**Calculated substitution energy and change in volume per atom of silicon-doped crystals**

Listed here are 13 silicon-doped crystals together with their substitution energy and change in volume per atom. The calculations used PBEsol as implemented in VASP 6.6.1.

| crystal | crystal structure | defect | substitution energy (eV) | change in volume (%) |
|---|---|---|---|---|
| Na2MgC2O6 | R-3 | Si-doped, cell of 44 atoms | -2.0 | 2.083 |
| Sc3Te3N | P-62m | Si-doped, cell of 28 atoms | 3.3 | 1.746 |
| InAlSb2 | P-4m2 | Si-doped, −2.25% biaxial strain in the (001) plane, cell of 32 atoms | 1.1 | 0.748 |
| AlGaIn2O6 | P-6m2 | Si-doped, cell of 40 atoms | 1.9 | 0.685 |
| Al2GaAs2P | P3m1 | Si-doped, cell of 24 atoms | 2.0 | 0.107 |
| AlGaIn2N4 | P3m1 | Si-doped, cell of 32 atoms | 1.5 | 0.054 |
| Mg4PbAs2P2 | P4/mmm | Si-doped, cell of 36 atoms | 0.8 | -0.104 |
| Ga2InN3 | P3m1 | Si-doped, cell of 36 atoms | -0.4 | -0.249 |
| AlInO3 | R3c | Si-doped, cell of 40 atoms | 2.2 | -0.366 |
| SrAl2GaAs | P3m1 | Si-doped, cell of 30 atoms | -0.3 | -0.482 |
| ScTaGe2Te2 | P4mm | Si-doped, cell of 24 atoms | 0.0 | -0.545 |
| Cr3Ga | Pm-3n | Si-doped, cell of 32 atoms | -1.3 | -0.634 |
| ZrHf3O8 | Pmm2 | Si-doped, cell of 24 atoms | 3.0 | -0.980 |

Substitution energy ranges from -2.0 eV for Si-doped Na2MgC2O6 up to 3.3 eV for Si-doped Sc3Te3N. Substitution energy does not follow change in volume per atom in any clear way here.